## Calculated work function and surface energy for films with (10-11) faces

This table records the calculated work function and surface energy for 7 films with (10-11) faces. All calculations were done with LDA in VASP 6.6.1.

```
crystal          crystal structure    film  work function (eV)  surface energy (J/m²)
Mo2N(10-11)                   R-3m   7.3 Å                4.27                  2.731
AlNi(10-11)                 P6/mmm   7.6 Å                4.52                  2.622
CuPt(10-11)                   R-3m   9.2 Å                5.58                  2.165
Cu4Au(10-11)                  R-3m   9.2 Å                5.10                  1.470
Co2PdSi6(10-11)              P-3m1   9.3 Å                5.25                  1.429
RhPb(10-11)                 P6/mmm   7.6 Å                4.44                  1.229
Te(10-11)                   P3_221  14.8 Å                4.80                  0.418
```

Mo2N(10-11) gave the highest surface energy of all the crystals listed (2.731 J/m²), and Te(10-11) gave the lowest surface energy (0.418 J/m²). The values did not reveal any clear link between the work function and the surface energy.